For 7 crystals that contain molybdenum, the elastic constant C13 and formation energy were determined by calculation. The method was PET-OMAD-S+D3(BJ) and the code was UPET.

```
crystal	structure	C13 (GPa)	formation energy (eV/atom)
WMo3S8	P-6m2	22	-1.0758
W2Mo2TeS7	P3m1	24	-0.9271
Mo4TeSe3S4	P3m1	26	-0.8166
Mo2TeSe2S	R3m	29	-0.6536
W2Mo2TeSe6S	P3m1	26	-0.6134
WMoTe2S2	P-6m2	32	-0.5107
MoTeSe	P6_3mc	41	-0.4587
```

In broad terms, the elastic constant C13 tends to be higher where the formation energy is higher. W2Mo2TeSe6S and Mo2TeSe2S run counter to this tendency. The formation energy of W2Mo2TeSe6S (-0.6134 eV/atom) exceeds that of Mo2TeSe2S (-0.6536 eV/atom), whereas the elastic constant C13 of W2Mo2TeSe6S (26 GPa) is lower than that of Mo2TeSe2S (29 GPa).